### Calculated transverse speed of sound, longitudinal speed of sound and density of crystals of space group P-4m2

The table below lists the transverse speed of sound, longitudinal speed of sound and density of 15 crystals of space group P-4m2, calculated at the PBE level with the unnamed code.

| crystal | transverse speed of sound (km/s) | longitudinal speed of sound (km/s) | density (g/cm³) |
|---|---|---|---|
| CuHgTeS | 1.27 | 3.13 | 6.819 |
| CdHgTeS | 1.46 | 3.07 | 6.280 |
| Ge3Pb | 2.01 | 3.53 | 6.197 |
| ZnCdO2 | 2.11 | 4.90 | 6.036 |
| GeSn3O8 | 2.97 | 6.06 | 5.756 |
| MgZn2HgTe4 | 1.73 | 3.30 | 5.538 |
| AlGa3Sb4 | 2.37 | 4.06 | 5.002 |
| In2AsP | 2.35 | 4.25 | 4.976 |
| Al2GaInSb4 | 2.34 | 4.09 | 4.768 |
| SiGe2Sn | 2.88 | 4.81 | 4.720 |
| Ga3AlAs4 | 2.94 | 4.99 | 4.702 |
| AlInAs2 | 2.62 | 4.65 | 4.603 |
| Ga2AsP | 3.16 | 5.32 | 4.582 |
| Li2MnCoP2 | 3.55 | 6.06 | 3.899 |
| AlGa3P4 | 3.74 | 6.37 | 3.580 |

In general, a higher density goes along with a lower transverse speed of sound in this set. Not all pairs follow the trend. For GeSn3O8, the density is higher than for Al2GaInSb4 (5.756 g/cm³ against 4.768 g/cm³), while the transverse speed of sound of GeSn3O8 (2.97 km/s) is higher than that of Al2GaInSb4 (2.34 km/s). The 3 crystals that contain mercury have a mean density of 6.212 g/cm³, while the remaining ones average 4.902 g/cm³. Of all entries, CuHgTeS shows the highest density, 6.819 g/cm³, and AlGa3P4 the lowest, 3.580 g/cm³.